Crystals that contain iron: elastic constant C12, basal-plane Drude plasma energy and basal-plane product of resistivity and mean free path

The table lists the elastic constant C12, basal-plane Drude plasma energy and basal-plane product of resistivity and mean free path of 7 crystals that contain iron. All values were calculated with PBEsol in VASP.

| crystal | C12 (GPa) | basal-plane Drude plasma energy (eV) | basal-plane product of resistivity and mean free path (×10⁻¹⁶ Ω m²) |
|---|---|---|---|
| SrFe2As2 (I4/mmm) | 62 | 2.914 | 21.292 |
| FePd (P4/mmm) | 75 | 6.575 | 7.498 |
| FeCo2Ni (P4/mmm) | 113 | 6.177 | 6.792 |
| FePt (P4/mmm) | 89 | 6.860 | 6.778 |
| FePd3 (P4/mmm) | 90 | 7.131 | 5.788 |
| FeCoNi (I4mm) | 116 | 6.171 | 5.701 |
| FeCo (WC type) | 192 | 6.317 | 4.125 |

The elastic constant C12 of FeCo is the highest in this set, at 192 GPa. At the other end, SrFe2As2 has an elastic constant C12 of 62 GPa. In this table, the elastic constant C12 mostly falls as the basal-plane product of resistivity and mean free path rises. A few crystals may depart from this. Compare FeCo2Ni with FePt. The basal-plane product of resistivity and mean free path is 6.792 ×10⁻¹⁶ Ω m² for FeCo2Ni and 6.778 ×10⁻¹⁶ Ω m² for FePt. The elastic constant C12, however, is 113 GPa for FeCo2Ni and 89 GPa for FePt, so that of FeCo2Ni is higher.